Listed below are 6 point defects in crystals that contain iron with their maximum atomic spin moment and change in volume per atom. All values were calculated with r2SCAN in the unnamed code.

```json
[
  {"crystal": "Fe2O3", "crystal structure": "R-3c", "defect": "Ti-doped, cell of 40 atoms", "max. spin moment of an atom (μB)": 4.0, "change in volume (%)": 12.6},
  {"crystal": "MnAl2FeRh4", "crystal structure": "P4/mmm", "defect": "Mg-doped, cell of 32 atoms", "max. spin moment of an atom (μB)": 3.9, "change in volume (%)": 0.1},
  {"crystal": "KFeSe2", "crystal structure": "C2/c", "defect": "Co-doped, cell of 32 atoms", "max. spin moment of an atom (μB)": 3.3, "change in volume (%)": -0.6},
  {"crystal": "Fe", "crystal structure": "fcc", "defect": "Ag-doped, cell of 27 atoms", "max. spin moment of an atom (μB)": 3.0, "change in volume (%)": 1.5},
  {"crystal": "FeCo3", "crystal structure": "P4/mmm", "defect": "Pt-doped, cell of 32 atoms", "max. spin moment of an atom (μB)": 2.9, "change in volume (%)": 1.8},
  {"crystal": "LaFe4P12", "crystal structure": "Im-3", "defect": "25% Mn", "max. spin moment of an atom (μB)": 2.0, "change in volume (%)": 2.3}
]
```

No clear tendency is found when the change in volume per atom is compared with the maximum atomic spin moment in this set. The largest change in volume per atom in the table is found for Ti-doped Fe2O3 (12.6 %), and the smallest for Co-doped KFeSe2 (−0.6 %).